**Net spin moment per atom and mean nearest-neighbour distance of crystals of four elements**

This section reports the net spin moment per atom and mean nearest-neighbour distance of 14 crystals of four elements. The values were computed at the BLYP level using SIESTA 5.4.2. The mean atomic mass is not a calculated result. It follows directly from the chemical formula.

| crystal | net moment per atom (μB) | mean atomic mass (u) | mean nearest-neighbour distance (Å) |
|---|---|---|---|
| AlInCu2F8 (Immm) | 0.01 | 35.1 | 1.982 |
| ZnIn4CuO8 (F-43m) | 0.07 | 51.2 | 2.138 |
| Cs2MnSnTe4 (Fddd) | 0.62 | 118.7 | 3.129 |
| MnCoNiPt (Pmmm) | 1.53 | 91.9 | 2.662 |
| FeCoNiPt (Pmmm) | 1.43 | 92.1 | 2.614 |
| CsRbVF6 (F-43m) | 0.11 | 42.6 | 2.178 |
| Cs2NaFeF6 (Fm-3m) | 0.50 | 45.9 | 2.278 |
| K2NaCrF6 (Fm-3m) | 0.30 | 26.7 | 2.183 |
| Cs2NaCrF6 (Fm-3m) | 0.30 | 45.5 | 2.253 |
| K2VCS (P-6m2) | 0.31 | 34.6 | 2.618 |
| Ti2TaVO8 (Immm) | 0.17 | 38.0 | 1.996 |
| TaFePb2O6 (Fm-3m) | 0.50 | 74.7 | 2.198 |
| TiHClO (Pmm2) | 0.40 | 25.1 | 1.700 |
| Rb2NaFeF6 (Fm-3m) | 0.50 | 36.4 | 2.237 |

The net spin moment per atom ranges from 0.01 μB for AlInCu2F8 to 1.53 μB for MnCoNiPt. In general, the mean nearest-neighbour distance rises with the net spin moment per atom, though not in every case. The tendency does not hold for TiHClO and CsRbVF6: TiHClO has the larger net spin moment per atom, 0.40 μB against 0.11 μB, but a smaller mean nearest-neighbour distance, 1.700 Å against 2.178 Å.